For this part of the report we calculated the defect formation energy, maximum shift of a host atom and outward shift of the neighbours of 9 arsenic vacancies using PBE in VASP, and the results are collected in the table.

| crystal | crystal structure | defect | defect formation energy (eV) | max. shift of a host atom (Å) | mean outward shift of neighbours (Å) |
|---|---|---|---|---|---|
| TiAs | P6_3/mmc | As vacancy (site 2 of 2), cell of 31 atoms | 1.518 | 0.132 | 0.118 |
| CaAgAs | P-62m | As vacancy (next to 6 Ag and 3 Ca), cell of 26 atoms | 2.096 | 0.142 | -0.103 |
| CoAs3 | Im-3 | As vacancy, cell of 31 atoms | 2.519 | 0.424 | 0.050 |
| GaInAsP | P3m1 | As vacancy (site 3 of 3), cell of 35 atoms | 1.763 | 0.442 | -0.214 |
| Al6As5P | Cm | As vacancy (site 3 of 5), cell of 23 atoms | 3.745 | 0.498 | -0.170 |
| AlGa2As3 | P3m1 | As vacancy (next to 4 Ga), cell of 23 atoms | 2.904 | 0.550 | -0.155 |
| Al3SbAs2 | Imm2 | As vacancy, cell of 29 atoms | 3.888 | 0.579 | -0.313 |
| Mg2AsI | R3m | As vacancy, cell of 27 atoms | 2.594 | 0.968 | -0.091 |
| Al6SbAs5 | P3m1 | As vacancy (site 2 of 5), cell of 35 atoms | 3.546 | 1.361 | -0.475 |

The As vacancy in TiAs comes out with the largest outward shift of the neighbours in the table, 0.118 Å, while the As vacancy in Al6SbAs5 has the smallest, -0.475 Å. Most of the time, the crystals whose outward shift of the neighbours is larger are the ones whose maximum shift of a host atom is smaller. One case that goes against this is the As vacancy in Mg2AsI compared with the As vacancy in GaInAsP. With an outward shift of the neighbours of -0.091 Å against -0.214 Å, the As vacancy in Mg2AsI has the larger outward shift of the neighbours, but its maximum shift of a host atom of 0.968 Å is larger than the 0.442 Å of the As vacancy in GaInAsP. On average, the outward shift of the neighbours is -0.278 Å for the 4 crystals that contain aluminium and -0.048 Å for the rest.

Every defect is neutral, and the energies count atoms as coming from or going to the pure elements.